## How crystals of space group P4mm that contain germanium compare: density and volume per atom

Below are calculated density and volume per atom for 12 crystals of space group P4mm that contain germanium. The calculations used PBE and ran in VASP. The mean atomic mass is bookkeeping. It follows from the formula of each crystal.

| crystal | density (g/cm³) | mean atomic mass (u) | volume per atom (Å³) |
|---|---|---|---|
| GeSnO2 | 5.51 | 55.83 | 16.8 |
| Ge3Sn2 | 5.89 | 91.06 | 25.7 |
| W2Ge3 | 10.47 | 117.11 | 18.6 |
| GeSn3Se | 5.74 | 101.55 | 29.4 |
| ZrHf2Ge3 | 8.09 | 111.02 | 22.8 |
| TaW6Ge | 17.36 | 169.58 | 16.2 |
| Ga2GeTeSe | 5.56 | 83.73 | 25.0 |
| Al3RuGe2 | 5.41 | 54.55 | 16.7 |
| Ga2Ge3O | 5.70 | 62.22 | 18.1 |
| Re2GeSe3 | 9.56 | 113.66 | 19.7 |
| GeSb3Te | 6.36 | 113.10 | 29.6 |
| GeSbTe3 | 5.68 | 115.44 | 33.8 |

The density ranges from 5.41 g/cm³ for Al3RuGe2 up to 17.36 g/cm³ for TaW6Ge. As a rule, the density goes up with the mean atomic mass. It is a tendency, not a law. GeSbTe3 and Ge3Sn2 go against the trend. The mean atomic mass is 115.44 u for GeSbTe3 and 91.06 u for Ge3Sn2. But the density is 5.68 g/cm³ for GeSbTe3 and 5.89 g/cm³ for Ge3Sn2, so it is lower for GeSbTe3. In GeSbTe3, the atoms are heavier than in Ge3Sn2. On that basis alone, GeSbTe3 would be the denser material. But its atoms spread out over 33.8 Å³ each, against 25.7 Å³ in Ge3Sn2. So GeSbTe3 is less dense. Compare W2Ge3 and GeSbTe3. Their mean atomic mass barely differs: 117.11 u against 115.44 u. Their density does: 10.47 g/cm³ against 5.68 g/cm³.